Computed mean nearest-neighbour distance, effective electron mass, longitudinal speed of sound and Debye temperature for a set of crystals that contain titanium

The table below lists the mean nearest-neighbour distance, effective electron mass, longitudinal speed of sound and Debye temperature of 10 crystals that contain titanium, as calculated with r2SCAN in the unnamed code.

```
crystal,mean nearest-neighbour distance (Å),electron mass (mₑ),longitudinal speed of sound (km/s),elastic Debye temperature (K)
TiZnCu2Se2S2 (Fmm2),2.320,1.170,4.72,262.7
TiSnP2N6 (Imm2),1.710,0.831,7.81,481.0
SrTiO3 (cubic perovskite),2.115,0.603,8.30,706.4
BaCaTi2O6 (Fm-3m),2.127,0.613,8.27,696.1
TiMnRhGe (F-43m),2.573,3.030,6.55,511.9
CaTiO3 (cubic perovskite),2.085,0.583,9.41,796.8
TiSiO4 (F-43m),1.648,3.808,9.15,471.2
TiGeO4 (Cmmm),1.906,0.636,9.01,784.8
TiNiSi (half-Heusler),2.399,0.930,7.69,609.9
Ti4NiPt3Ge4 (P-43m),2.494,1.250,5.32,364.5
```

The lowest longitudinal speed of sound was calculated for TiZnCu2Se2S2, 4.72 km/s, whereas CaTiO3 reaches the highest longitudinal speed of sound in the set, 9.41 km/s. In general, the longitudinal speed of sound is lower where the mean nearest-neighbour distance is larger. Compare SrTiO3 and TiSnP2N6: the mean nearest-neighbour distance is larger for SrTiO3 (2.115 Å against 1.710 Å), whereas the longitudinal speed of sound of SrTiO3 is higher (8.30 km/s against 7.81 km/s). This does not follow the tendency. Separating the 5 crystals that contain oxygen from the others gives mean longitudinal speeds of sound of 8.83 km/s and 6.42 km/s, respectively.